## Calculated density, shear modulus and mean nearest-neighbour distance of crystals that contain tantalum

Listed below are 14 crystals that contain tantalum with their density, shear modulus and mean nearest-neighbour distance. All values were calculated with rVV10, using the unnamed plane-wave code.

```json
[
  {"crystal": "Ta2O5", "structure": "C2/m", "density (g/cm³)": 7.35, "shear modulus (GPa)": 56.41, "mean nearest-neighbour distance (Å)": 1.93},
  {"crystal": "TaWTe4", "structure": "P-6m2", "density (g/cm³)": 8.83, "shear modulus (GPa)": 24.41, "mean nearest-neighbour distance (Å)": 2.80},
  {"crystal": "TaMoS4", "structure": "P-6m2", "density (g/cm³)": 5.81, "shear modulus (GPa)": 29.76, "mean nearest-neighbour distance (Å)": 2.47},
  {"crystal": "TaWS4", "structure": "P-6m2", "density (g/cm³)": 7.07, "shear modulus (GPa)": 31.74, "mean nearest-neighbour distance (Å)": 2.47},
  {"crystal": "TaNbS4", "structure": "P-6m2", "density (g/cm³)": 5.62, "shear modulus (GPa)": 30.89, "mean nearest-neighbour distance (Å)": 2.50},
  {"crystal": "TaNbMo2S8", "structure": "Pm", "density (g/cm³)": 5.22, "shear modulus (GPa)": 32.59, "mean nearest-neighbour distance (Å)": 2.46},
  {"crystal": "TaWTe4", "structure": "P-3m1", "density (g/cm³)": 8.82, "shear modulus (GPa)": 23.93, "mean nearest-neighbour distance (Å)": 2.80},
  {"crystal": "Hf3TaSe6S2", "structure": "P2/m", "density (g/cm³)": 7.18, "shear modulus (GPa)": 24.94, "mean nearest-neighbour distance (Å)": 2.62},
  {"crystal": "TaSbS4", "structure": "P-6m2", "density (g/cm³)": 5.47, "shear modulus (GPa)": 18.61, "mean nearest-neighbour distance (Å)": 2.60},
  {"crystal": "ZrTaSn2Se8", "structure": "P2/m", "density (g/cm³)": 5.96, "shear modulus (GPa)": 16.48, "mean nearest-neighbour distance (Å)": 2.69},
  {"crystal": "TaWS4", "structure": "P-3m1", "density (g/cm³)": 7.06, "shear modulus (GPa)": 31.08, "mean nearest-neighbour distance (Å)": 2.47},
  {"crystal": "TaWSe4", "structure": "P-3m1", "density (g/cm³)": 8.50, "shear modulus (GPa)": 27.07, "mean nearest-neighbour distance (Å)": 2.60},
  {"crystal": "Ta3NbS8", "structure": "P-3m1", "density (g/cm³)": 6.18, "shear modulus (GPa)": 29.86, "mean nearest-neighbour distance (Å)": 2.50},
  {"crystal": "TaNbS4", "structure": "P-3m1", "density (g/cm³)": 5.62, "shear modulus (GPa)": 31.03, "mean nearest-neighbour distance (Å)": 2.50}
]
```

- The shear modulus ranges from 16.48 GPa for ZrTaSn2Se8 to 56.41 GPa for Ta2O5.
- On the whole, the shear modulus is lower where the mean nearest-neighbour distance is larger.
- TaNbS4 (P-3m1) goes against this. Its mean nearest-neighbour distance is larger than that of TaMoS4 (2.50 Å against 2.47 Å), yet its shear modulus is higher (31.03 GPa against 29.76 GPa).
- Mean shear modulus: 22.83 GPa for the 3 crystals that contain selenium, 30.94 GPa for the rest.
- Along TaWS4 (P-3m1) 31.08 GPa, TaWSe4 27.07 GPa, TaWTe4 (P-3m1) 23.93 GPa only one element changes, moving down its group. Each step lowers the shear modulus.